So far I have finished 6 crystals that contain oxygen. The table shows their density, mean nearest-neighbour distance and formation energy, all calculated with PBE+D3 in VASP.

```
crystal,density (g/cm³),mean nearest-neighbour distance (Å),formation energy (eV/atom)
KBe2BO3F2 (R32),2.36,1.604,-2.89
MgZn2O3 (P6_3mc),4.63,1.988,-1.88
Na2InAgO2 (I4mm),4.78,2.140,-0.89
SbO2 (I4_1/amd),5.43,2.145,-1.24
SbO2 (fluorite),6.96,2.284,-1.06
La2Cu2PbO6 (I4/mmm),7.87,2.130,-1.97
```

- As far as I can see, the density tends to follow the mean nearest-neighbour distance: where the mean nearest-neighbour distance is larger, the density is usually higher too.
- The trend fails for SbO2 (I4_1/amd) and La2Cu2PbO6. SbO2 (I4_1/amd) leads in mean nearest-neighbour distance, 2.145 Å to 2.130 Å, and yet its density of 5.43 g/cm³ is lower than the 7.87 g/cm³ of La2Cu2PbO6.
- I compared SbO2 (I4_1/amd) and La2Cu2PbO6, whose mean nearest-neighbour distance is almost the same at 2.145 Å and 2.130 Å. Their density, however, is clearly different, 5.43 g/cm³ for the first and 7.87 g/cm³ for the second.
- Among these results, KBe2BO3F2 has the lowest density (2.36 g/cm³) and La2Cu2PbO6 the highest density (7.87 g/cm³).